The values below are density of states near the Fermi level and change in volume per atom of 10 point defects in crystals that contain aluminium, computed with r2SCAN as implemented in the unnamed plane-wave code.

```json
[
  {"crystal": "Al3Ir", "crystal structure": "P6_3/mmc", "defect": "1.85% Ga", "DOS within 0.4 eV of the Fermi level (states/eV per atom)": 0.19, "change in volume (%)": 0.039},
  {"crystal": "Al5Mo", "crystal structure": "R-3c", "defect": "W-doped, cell of 48 atoms", "DOS within 0.4 eV of the Fermi level (states/eV per atom)": 0.24, "change in volume (%)": -0.028},
  {"crystal": "Ta4AlC3", "crystal structure": "P6_3/mmc", "defect": "25% Hg", "DOS within 0.4 eV of the Fermi level (states/eV per atom)": 0.28, "change in volume (%)": 0.993},
  {"crystal": "Al2Cu", "crystal structure": "I4/mcm", "defect": "6.25% Ir", "DOS within 0.4 eV of the Fermi level (states/eV per atom)": 0.35, "change in volume (%)": 0.616},
  {"crystal": "Al", "crystal structure": "I4/mmm", "defect": "3.12% Ru", "DOS within 0.4 eV of the Fermi level (states/eV per atom)": 0.35, "change in volume (%)": -1.423},
  {"crystal": "Nb2AlC", "crystal structure": "P6_3/mmc", "defect": "12.5% Cd", "DOS within 0.4 eV of the Fermi level (states/eV per atom)": 0.36, "change in volume (%)": 1.166},
  {"crystal": "AlRu", "crystal structure": "CsCl type", "defect": "25% Sb", "DOS within 0.4 eV of the Fermi level (states/eV per atom)": 0.44, "change in volume (%)": 5.599},
  {"crystal": "AlPt3", "crystal structure": "P4/mbm", "defect": "Au-doped, cell of 32 atoms", "DOS within 0.4 eV of the Fermi level (states/eV per atom)": 0.48, "change in volume (%)": 0.453},
  {"crystal": "TiTaAl2", "crystal structure": "C2/m", "defect": "Pb-doped, cell of 36 atoms", "DOS within 0.4 eV of the Fermi level (states/eV per atom)": 0.54, "change in volume (%)": 1.407},
  {"crystal": "Ti3Al2Ni3", "crystal structure": "Pm", "defect": "16.7% Cu", "DOS within 0.4 eV of the Fermi level (states/eV per atom)": 0.88, "change in volume (%)": 1.337}
]
```

The largest change in volume per atom in the table belongs to AlRu with 25% Sb (5.599 %), the smallest to Al with 3.12% Ru (−1.423 %). As a tendency, the density of states near the Fermi level grows with the change in volume per atom across these crystals. Al3Ir with 1.85% Ga has a larger change in volume per atom than Al with 3.12% Ru (0.039 % against −1.423 %), yet its density of states near the Fermi level is lower: 0.19 states/eV per atom against 0.35 states/eV per atom.